**Computed formation energy, effective hole mass, volume per atom and density for crystals that contain hafnium**

The following table contains calculated formation energy, effective hole mass, volume per atom and density for 8 crystals that contain hafnium. The calculations were done with r2SCAN+D3(BJ) in the unnamed plane-wave code.

\begin{tabular}{lrrrr}
\hline
crystal & formation energy (eV/atom) & hole mass (mₑ) & volume per atom (Å³) & density (g/cm³) \\
\hline
Hf3SeS5 (Cm) & -1.83 & 0.5 & 22.90 & 6.24 \\
ZrHf2Se2S4 (Cm) & -1.78 & 0.3 & 23.49 & 5.77 \\
ZrHf3Se3S5 (Cm) & -1.76 & 0.3 & 23.62 & 6.00 \\
ZrHf2Te2S4 (C2/m) & -1.58 & 0.3 & 26.23 & 5.85 \\
Zr3HfSe8 (P-4m2) & -1.28 & 0.3 & 23.65 & 6.34 \\
Hf2GeN4 (I-42d) & -1.25 & 0.9 & 12.61 & 9.13 \\
HfPtS4 (P2/m) & -1.11 & 0.7 & 20.58 & 6.75 \\
HfSn2SeS5 (P3m1) & -1.00 & 0.6 & 23.33 & 5.18 \\
\hline
\end{tabular}

The volume per atom ranges from 12.61 Å³ for Hf2GeN4 to 26.23 Å³ for ZrHf2Te2S4. In general, the volume per atom is smaller where the effective hole mass is larger, though not in every case. For HfSn2SeS5 and Hf3SeS5, the trend is reversed: HfSn2SeS5 has the larger effective hole mass of the two (0.6 mₑ and 0.5 mₑ), but the volume per atom of HfSn2SeS5 (23.33 Å³) is larger than that of Hf3SeS5 (22.90 Å³). The mean volume per atom is 24.25 Å³ among the 4 crystals that contain zirconium and 19.85 Å³ among the others.